For 14 crystals of three elements, the Young's modulus, minimum optical phonon frequency and elastic constant C13 given in the table were obtained from PBEsol calculations performed with VASP.

| crystal | Young's modulus (GPa) | min. optical phonon at Γ (cm⁻¹) | C13 (GPa) |
|---|---|---|---|
| V6CN2 (P-31m) | 362 | 200.32 | 189 |
| MgP2O6 (P4_2/mnm) | 355 | 125.02 | 141 |
| Al3Co2Ir (P4/mmm) | 305 | 126.91 | 142 |
| Si2PbC3 (I-4m2) | 294 | 141.41 | 116 |
| Ge2PbC3 (P3m1) | 253 | 79.40 | 56 |
| CoPdSi4 (P4/mmm) | 143 | 145.76 | 148 |
| Li7VO6 (R3) | 132 | 177.34 | 63 |
| Y2Ni3S2 (R-3m) | 111 | -47.43 | 68 |
| AlIn4As5 (R3m) | 71 | 31.39 | 33 |
| CaZn3O4 (P3m1) | 54 | 47.06 | 91 |
| LaTlSe2 (R-3m) | 54 | 43.79 | 30 |
| Al2HgTe4 (I-4) | 44 | 41.98 | 25 |
| InTlTe2 (I4/mcm) | 39 | 25.57 | 17 |
| InAuSb (P4/nmm) | 33 | 49.28 | 66 |

A higher elastic constant C13 is mostly found in crystals whose Young's modulus is also higher. Not all pairs follow the trend. For Ge2PbC3, the Young's modulus is higher than for CaZn3O4 (253 GPa against 54 GPa), while the elastic constant C13 of Ge2PbC3 (56 GPa) is lower than that of CaZn3O4 (91 GPa). A further exception concerns LaTlSe2 and InAuSb: although LaTlSe2 has the higher Young's modulus (54 GPa against 33 GPa), its elastic constant C13 of 30 GPa is lower than the 66 GPa found for InAuSb. For the 3 crystals that contain carbon, the mean Young's modulus amounts to 303 GPa, whereas the other crystals have a mean of 122 GPa. The highest Young's modulus in the table is found for V6CN2, at 362 GPa, and the lowest for InAuSb, at 33 GPa. Negative entries among the phonon frequencies in this table stand for imaginary modes, and their presence means that the corresponding structure is unstable in this form.